**Crystals that contain hafnium compared by formation energy, Debye temperature, Poisson's ratio and maximum zone-centre phonon frequency without LO shift**

We calculated the formation energy, Debye temperature, Poisson's ratio and maximum zone-centre phonon frequency without LO shift of 8 crystals that contain hafnium with PET-OMAD-S in UPET, and the table summarizes the results.

\begin{tabular}{lrrrrr}
\hline
crystal & structure & formation energy (eV/atom) & elastic Debye temperature (K) & Poisson's ratio & max. phonon at Γ, no LO shift (cm⁻¹) \\
\hline
Hf4Ti3N7 & C2/m & -1.931 & 570 & 0.2521 & 641 \\
HfMoN2 & C2/m & -1.100 & 562 & 0.2553 & 603 \\
HfCu & R-3m & 0.146 & 207 & 0.3730 & 192 \\
Hf3Ti2TaN6 & C2/m & -1.798 & 538 & 0.2744 & 618 \\
HfSnS4 & Imma & -0.970 & 274 & 0.2279 & 328 \\
HfNbSi4 & F222 & -0.629 & 518 & 0.2097 & 385 \\
ZrHfTi2N2 & Amm2 & -1.442 & 539 & 0.2333 & 594 \\
Hf5TaCN5 & P3m1 & -1.673 & 481 & 0.2590 & 636 \\
\hline
\end{tabular}

- Crystals with a higher Debye temperature mostly have a higher maximum zone-centre phonon frequency without LO shift as well, though this is a tendency and not a strict rule.
- ZrHfTi2N2 and Hf5TaCN5 go against this trend. ZrHfTi2N2 has the higher Debye temperature of the two (539 K against 481 K), yet its maximum zone-centre phonon frequency without LO shift (594 cm⁻¹) is lower than that of Hf5TaCN5 (636 cm⁻¹).
- Averaged over the 5 crystals that contain nitrogen, the Debye temperature is 538 K. For the remaining crystals the mean is 333 K.
- Of all the crystals listed, Hf4Ti3N7 has the highest Debye temperature, at 570 K. The lowest value belongs to HfCu, at 207 K.